# Crystals of space group P-43m that contain sulfur: density and maximum zone-centre phonon frequency without LO shift

This record gives calculated density and maximum zone-centre phonon frequency without LO shift for 8 crystals of space group P-43m that contain sulfur. The calculations were run in the unnamed plane-wave code with r2SCAN.

| crystal | density (g/cm³) | max. phonon at Γ, no LO shift (cm⁻¹) |
|---|---|---|
| Be4S3O | 2.51 | 712.92 |
| Be4SeS3 | 2.91 | 662.26 |
| MgZn3S4 | 3.56 | 364.71 |
| Zn3BeS4 | 3.81 | 489.94 |
| Zn3CdS4 | 4.33 | 323.66 |
| Cu3AsS4 | 4.49 | 325.45 |
| ZnCd3S4 | 4.63 | 299.18 |
| Cd4SeS3 | 4.95 | 276.01 |

In most cases, the crystals with the higher maximum zone-centre phonon frequency without LO shift showed the lower density. Against the tendency, Zn3BeS4 shows a higher maximum zone-centre phonon frequency without LO shift than MgZn3S4 (489.94 cm⁻¹ vs. 364.71 cm⁻¹), while its density is higher (3.81 g/cm³ vs. 3.56 g/cm³).

Averaged over the 3 crystals that contain beryllium, the density was 3.08 g/cm³. For the rest it was 4.39 g/cm³. The upper end of the density range was 4.95 g/cm³, for Cd4SeS3. The lower end was 2.51 g/cm³, for Be4S3O.